The following table gives shear modulus, longitudinal speed of sound and volume per atom for 8 crystals of space group P4/nmm. The values were obtained from PET-OMat-S calculations performed with UPET 0.3.1.

\begin{tabular}{lrrr}
\hline
crystal & shear modulus (GPa) & longitudinal speed of sound (km/s) & volume per atom (Å³) \\
\hline
TaNi & 69.4 & 4.7 & 14.535 \\
CoNiPd4 & 64.1 & 4.8 & 13.935 \\
TiMn2Co4Sb & 81.0 & 5.6 & 13.016 \\
TaSeN & 69.6 & 4.9 & 14.166 \\
Ag2AuPdSn2 & 14.5 & 3.1 & 20.106 \\
ScHfSn & 33.2 & 3.9 & 23.428 \\
KMnAs & 12.6 & 2.5 & 23.957 \\
CaMnZn & 18.6 & 3.8 & 21.548 \\
\hline
\end{tabular}

A higher longitudinal speed of sound is, for the most part, accompanied by a higher shear modulus. The tendency does not hold for CoNiPd4 compared with TaNi. Although the longitudinal speed of sound of CoNiPd4 is higher, 4.8 km/s as opposed to 4.7 km/s, its shear modulus of 64.1 GPa is lower than the 69.4 GPa of TaNi. In terms of shear modulus, TiMn2Co4Sb (81.0 GPa) and KMnAs (12.6 GPa) mark the two ends of the range.